For 11 point defects in crystals that contain aluminium, the change in volume per atom and distance to the site's neighbours were calculated with SevenNet-0+D3(BJ) in SevenNet 0.13.0 and are given in the table.

```
crystal	crystal structure	defect	change in volume (%)	mean distance to neighbours (Å)
Al3Ga4Sb7	R3m	Ge-doped, cell of 42 atoms	0.3	2.70
AlGaIn2P4	P3m1	Sn-doped, cell of 32 atoms	1.5	2.56
Al2AsP	P-4m2	Se-doped, cell of 32 atoms	0.4	2.48
Al2GaInSe6	P1	25% Ti	0.4	2.41
Al4Se3S	P3m1	11.1% As	0.7	2.39
Al5GaN6	P31m	Si-doped, cell of 36 atoms	5.1	2.29
MgAl2C2	P-3m1	Pb-doped, cell of 30 atoms	4.3	2.28
AlIn2N3	P3m1	O-doped, cell of 36 atoms	0.2	2.16
Al2GaInO6	R3	Sn-doped, cell of 40 atoms	0.1	2.12
AlBiO3	R3c	Ti-doped, cell of 40 atoms	2.4	1.97
AlN	wurtzite	12.5% C, −0.5% biaxial strain in the (0001) plane	1.3	1.92
```

Among these crystals, the distance to the site's neighbours is largest for Ge-doped Al3Ga4Sb7 (2.70 Å) and smallest for AlN with 12.5% C (1.92 Å). The distance to the site's neighbours and the change in volume per atom appear unrelated across these crystals. The 3 crystals that contain nitrogen have a mean distance to the site's neighbours of 2.12 Å. The others have a mean distance to the site's neighbours of 2.36 Å.